We have now calculated the mean nearest-neighbour distance and shear modulus for 13 crystals of four elements, using MACE-MPA-0 in MACE, and the results are collected in the table.

| crystal | mean nearest-neighbour distance (Å) | shear modulus (GPa) |
|---|---|---|
| Sc2TaNbO8 (Cmmm) | 2.016 | 86.0 |
| Sr2ZrTiO6 (P4/mmm) | 2.168 | 94.1 |
| CoNiPtSi6 (I4mm) | 2.352 | 36.9 |
| Si2AsP3O14 (P1) | 1.588 | 94.6 |
| Sr2HfFeO6 (Fm-3m) | 2.154 | 60.2 |
| CrMoBiSb3 (Pm) | 2.734 | 36.2 |
| Sr2NbRuO6 (P4/mbm) | 2.109 | 56.4 |
| CuPdSnBi (P3m1) | 2.699 | 21.2 |
| AlGaIn4N6 (Cm) | 2.018 | 63.9 |
| Ti2CoCuSb2 (R3m) | 2.535 | 56.5 |
| LuScTi2O6 (P-3m1) | 2.036 | 58.0 |
| FeCo2Mo3B3 (Amm2) | 2.222 | 125.3 |
| SrZnSO (Cmcm) | 2.262 | 34.8 |

As a rough rule here, the higher the shear modulus, the smaller the mean nearest-neighbour distance. Compare FeCo2Mo3B3 with AlGaIn4N6. The shear modulus is higher for FeCo2Mo3B3 (125.3 GPa against 63.9 GPa), but the mean nearest-neighbour distance of FeCo2Mo3B3 is larger (2.222 Å against 2.018 Å). The shear modulus barely separates Sr2ZrTiO6 from Si2AsP3O14, at 94.1 GPa and 94.6 GPa, while the mean nearest-neighbour distance does, at 2.168 Å and 1.588 Å.